**Computed minimum optical phonon frequency, elastic constant C33, shear modulus and longitudinal speed of sound of crystals that contain selenium**

This table gives computed minimum optical phonon frequency, elastic constant C33, shear modulus and longitudinal speed of sound for 10 crystals that contain selenium. The calculations used PET-OMat-S as implemented in UPET 0.3.1.

| crystal | structure | min. optical phonon at Γ (cm⁻¹) | C33 (GPa) | shear modulus (GPa) | longitudinal speed of sound (km/s) |
|---|---|---|---|---|---|
| Cd3HgTe2Se2 | P3m1 | 21.21 | 64 | 13.99 | 3.087 |
| Hg3TeSe2 | P3m1 | 18.71 | 65 | 13.57 | 2.724 |
| BeCd2Te2Se | I-4m2 | 42.11 | 67 | 19.66 | 3.624 |
| Li4SeS | R-3m | 107.18 | 75 | 27.43 | 5.685 |
| Ag2SeS | R-3m | -90.56 | 98 | 19.17 | 3.906 |
| In4CdP4Se | R3m | 32.28 | 106 | 27.34 | 4.393 |
| GaCuSeS | P3m1 | 51.68 | 120 | 20.23 | 4.319 |
| TaNbSe8 | P422 | 98.26 | 130 | 33.39 | 3.805 |
| Ni2SeS | P-6m2 | 96.79 | 161 | 16.27 | 4.617 |
| TiMoSe2 | P-3m1 | 142.34 | 221 | 68.18 | 5.480 |

Li4SeS has the highest longitudinal speed of sound in the table, at 5.685 km/s. Hg3TeSe2 has the lowest, at 2.724 km/s. Crystals with a higher minimum optical phonon frequency tend to have a higher longitudinal speed of sound. The trend is not strict. TaNbSe8 and In4CdP4Se run against this trend. TaNbSe8 has the higher minimum optical phonon frequency (98.26 cm⁻¹ against 32.28 cm⁻¹). Yet its longitudinal speed of sound is lower (3.805 km/s against 4.393 km/s). Cd3HgTe2Se2 and Ag2SeS form one more exception. The higher minimum optical phonon frequency belongs to Cd3HgTe2Se2 (21.21 cm⁻¹, compared with -90.56 cm⁻¹ for Ag2SeS). The longitudinal speed of sound of Cd3HgTe2Se2, at 3.087 km/s, is lower than the 3.906 km/s found for Ag2SeS. We separate the 3 crystals that contain tellurium from the rest. Their mean longitudinal speed of sound is 3.145 km/s, against 4.601 km/s for the others. A negative phonon frequency in this table corresponds to an imaginary mode. This result implies that the crystal is not stable in the given structure.